### The distance to the site's neighbours and gap between filled and empty levels of point defects in crystals that contain zirconium, as calculated

Here are 11 point defects in crystals that contain zirconium with their distance to the site's neighbours and gap between filled and empty levels, calculated with PBE using VASP 6.6.1.

```
crystal,crystal structure,defect,mean distance to neighbours (Å),gap between filled and empty levels (eV)
ZrHfTi2O8,Pm,"N-doped, cell of 24 atoms",1.9735,0.547
Ba2ZrHfO6,Fm-3m,"Cs-doped, cell of 40 atoms",3.0774,0.000
ZrTi2Pb3O9,Pmm2,11.1% N,2.0914,0.000
Ca2ZrHfS6,R3,"Se-doped, cell of 30 atoms",2.8372,1.516
ZrO2,P2_1/c,6.25% N,2.2521,0.449
ZrSO,P2_13,"Se-doped, cell of 24 atoms",2.9821,2.354
ZrHfO4,P-4m2,25% Y,2.2657,0.000
ZrHfSi2O8,I-4m2,4.17% N,1.7179,0.718
ZrTiO4,P2_1,"Nb-doped, cell of 24 atoms",2.0735,0.000
Zr2SeO3,Pmm2,"V-doped, cell of 24 atoms",2.0481,0.101
BaZrO3,I4/mcm,"As-doped, cell of 30 atoms",2.5182,0.000
```

As far as this table goes, knowing the distance to the site's neighbours tells you little about the gap between filled and empty levels. Looking at distance to the site's neighbours, Cs-doped Ba2ZrHfO6 comes out highest at 3.0774 Å and ZrHfSi2O8 with 4.17% N lowest at 1.7179 Å. The 3 crystals that contain titanium have a mean distance to the site's neighbours of 2.0461 Å, and the others one of 2.4623 Å.